# Computed formation energy and maximum atomic spin moment across crystals that contain oxygen

The table below lists formation energy and maximum atomic spin moment for 10 crystals that contain oxygen. All values were calculated with PBE+U in VASP 6.6.1.

| crystal | structure | formation energy (eV/atom) | max. spin moment of an atom (μB) |
|---|---|---|---|
| Co2NiBi6O18 | P321 | -1.31 | 1.7 |
| CrCdNiO4 | Cmcm | -1.49 | 2.0 |
| Sr4HfCr3O12 | Cmmm | -2.87 | 2.0 |
| BaV2As2O8 | R-3 | -2.25 | 2.6 |
| Sr2LaMn3O9 | C2/m | -2.67 | 3.5 |
| Mn6O11F | Amm2 | -1.86 | 3.6 |
| Ba3CrPtO6 | C2/c | -2.39 | 3.7 |
| LiFeBO3 | Cc | -2.34 | 3.7 |
| NaYMn6O8 | R3 | -2.03 | 4.5 |
| VMn4CdO8 | C2 | -2.04 | 4.6 |

Across these crystals, the formation energy gives little guide to the maximum atomic spin moment.